Each row is one of 10 crystals that contain tin. The elastic constant C11 and elastic constant C12 come from calculations with GFN1-xTB. The program was tblite 0.8.0.

```
crystal    structure  C11 (GPa)  C12 (GPa)
Ge4Sn5Pb         R3m         73         41
Si3Ge6Sn5        R3m         84         47
Si3Sn7           R3m         90         48
SiGe4Sn5         R3m         86         48
SiGe3Sn6         R3m         79         48
Ge2Sn           P3m1         98         49
Si4Ge5Sn         R3m        119         49
SiGeSn2         P3m1         94         49
Si4GeSnC2       P3m1        146         66
Si3Sn           R-3m        129         68
```

- On the whole, a crystal with a higher elastic constant C11 also has a higher elastic constant C12. This is a tendency, not a law.
- Si3Ge6Sn5 and SiGe3Sn6 break the pattern. With 84 GPa against 79 GPa, Si3Ge6Sn5 has the higher elastic constant C11. Its elastic constant C12 of 47 GPa is lower than the 48 GPa of SiGe3Sn6.
- Si3Sn has the highest elastic constant C12 in the table, at 68 GPa. Ge4Sn5Pb has the lowest elastic constant C12, at 41 GPa.